## A survey of ionisation energy, electron affinity and band gap in films that contain sodium

What follows is a table of 10 films that contain sodium, each given with its ionisation energy, electron affinity and band gap. None of these figures was measured: they come from calculations with PBE, carried out in Quantum ESPRESSO. The atomic positions and cell shapes come from a prior relaxation at the PBEsol level.

```
crystal           crystal structure                    film  ionisation energy (eV)  electron affinity (eV)  band gap (eV)
NaLiAsPN4(100)                  I-4                  12.4 Å                     4.5                   3.299          1.189
Na2Mg2SbAs(110)                Pmma                   9.0 Å                     4.0                   3.115          0.911
NaBiS2(11-20)                  R-3m                   8.1 Å                     4.8                   2.936          1.830
Na2Te(311)             antifluorite                   8.7 Å                     3.9                   2.528          1.348
Na4H2ICl(11-20)                   –   7 Å, I at the surface                     5.3                   1.986          3.322
Na4H2BrCl(11-20)                  –  7 Å, Br at the surface                     5.1                   1.721          3.330
NaClO3(001)                  P2_1/m                  18.7 Å                     6.7                   1.671          5.068
NaCl(001)                 rock salt                   8.4 Å                     6.7                   1.629          5.077
Na2HCl(11-20)                     –  7 Å, Cl at the surface                     4.8                   1.500          3.328
Na4H2ClF(11-20)                   –   7 Å, F at the surface                     4.0                   1.129          2.880
```

Separating out the 6 crystals that contain chlorine gives an average ionisation energy of 5.4 eV for this group and 4.3 eV for all others. Read row by row, the table suggests that the band gap mostly follows the ionisation energy upward. One departure from the rule concerns NaLiAsPN4(100) and Na4H2ClF(11-20). Although NaLiAsPN4(100) has the higher ionisation energy (4.5 eV, compared with 4.0 eV), its band gap of 1.189 eV is smaller than the 2.880 eV of Na4H2ClF(11-20).